Computed values for crystals that contain magnesium: density and volume per atom

The table covers 10 crystals that contain magnesium. Its columns give the density and volume per atom, as calculated with PBE in the unnamed code. The mean atomic mass depends only on the formula. The calculations do not affect it.

| crystal | density (g/cm³) | mean atomic mass (u) | volume per atom (Å³) |
|---|---|---|---|
| MgH2 (I4_1/amd) | 1.27 | 8.8 | 11.44 |
| MgB12 (F-43m) | 2.35 | 11.8 | 8.37 |
| Mg2F3 (R-3m) | 2.34 | 21.1 | 14.98 |
| Mg2O (cubic Laves) | 2.04 | 21.5 | 17.54 |
| Mg2O (P6/mmm) | 2.09 | 21.5 | 17.09 |
| NaMg2Si2 (Cmmm) | 1.26 | 25.6 | 33.62 |
| MgGe2N3 (Cmc2_1) | 4.60 | 35.3 | 12.72 |
| MgCdS (P4/mmm) | 3.01 | 56.3 | 31.01 |
| LiMg2Sn2 (P-3m1) | 3.88 | 58.6 | 25.09 |
| MgTe (wurtzite) | 3.66 | 76.0 | 34.49 |

The volume per atom of MgTe is 34.49 Å³. This is the largest value in the table. The volume per atom of MgB12 is the smallest, at 8.37 Å³. The mean atomic mass and the volume per atom tend to rise together. A higher mean atomic mass usually goes with a larger volume per atom. Compare MgGe2N3 and Mg2O (cubic Laves). The mean atomic mass is 35.3 u for MgGe2N3 and 21.5 u for Mg2O (cubic Laves). The volume per atom is 12.72 Å³ for MgGe2N3 and 17.54 Å³ for Mg2O (cubic Laves). So MgGe2N3 has the higher mean atomic mass but the smaller volume per atom. The comparison of LiMg2Sn2 with NaMg2Si2 also runs against the tendency. The mean atomic mass of LiMg2Sn2 is 58.6 u, and that of NaMg2Si2 is 25.6 u. The volume per atom of LiMg2Sn2, however, is smaller, at 25.09 Å³ compared with 33.62 Å³.